For 6 crystals of space group P-1, the following table gives the band gap and effective hole mass as calculated with rev-vdW-DF2 in Quantum ESPRESSO 7.5. The mean atomic mass is included for reference and follows from the formula alone.

```
crystal,band gap (eV),mean atomic mass (u),hole mass (mₑ)
Bi6Te3Se4S2,0.699,134.45,0.26
Hg4Se3S,0.790,133.92,0.65
Sn5PbO8,1.248,66.34,0.94
PCl2,2.145,33.96,1.29
PBr2,1.813,63.59,1.30
PbC2O4,2.722,42.17,1.48
```

Looking down the effective hole mass column, the largest value belongs to PbC2O4 (1.48 mₑ) and the smallest to Bi6Te3Se4S2 (0.26 mₑ). On the whole, crystals with a larger band gap also have a larger effective hole mass, though not every pair follows this. Not all crystals follow this pattern. The band gap is larger for PCl2 (2.145 eV) than for PBr2 (1.813 eV), whereas the effective hole mass of PCl2 (1.29 mₑ) is smaller than that of PBr2 (1.30 mₑ).